**Computed ionisation energy and band gap of films that contain tellurium**

I ran LDA calculations in SIESTA for 9 films that contain tellurium, and the table gives their ionisation energy and band gap. For the structures, I used the result of a relaxation with PBEsol done before these runs.

| crystal | crystal structure | film | ionisation energy (eV) | band gap (eV) |
|---|---|---|---|---|
| GaTlTe2(101) | I4/mcm | 10.5 Å | 4.81 | 0.5 |
| Mg2TeS(11-20) | P3m1 | 4.3 Å | 5.75 | 2.5 |
| GeSnTeSe(11-20) | R3m | 4.2 Å | 4.86 | 0.8 |
| Zn4TeSe2S(11-20) | P3m1 | 8.0 Å | 5.81 | 2.2 |
| Pb2TeS(11-20) | R-3m | 4.4 Å | 4.94 | 1.4 |
| CdHgTeS(11-20) | R3m | 8.7 Å | 5.59 | 1.1 |
| AlInTeC(11-20) | R3m | 5.8 Å | 4.71 | 0.3 |
| Sb4Te5Se(010) | Cm | 4.2 Å | 4.90 | 1.2 |
| MgCd3Te4(11-20) | R3m | 4.6 Å | 5.62 | 2.4 |

The ionisation energy is highest for Zn4TeSe2S(11-20) (5.81 eV) and lowest for AlInTeC(11-20) (4.71 eV). The ionisation energy and the band gap tend to move together in this set: crystals with a higher ionisation energy usually have a larger band gap. Against this trend, Zn4TeSe2S(11-20) has a band gap of 2.2 eV, which is smaller than the 2.5 eV of Mg2TeS(11-20), although its ionisation energy of 5.81 eV is higher than the 5.75 eV of Mg2TeS(11-20).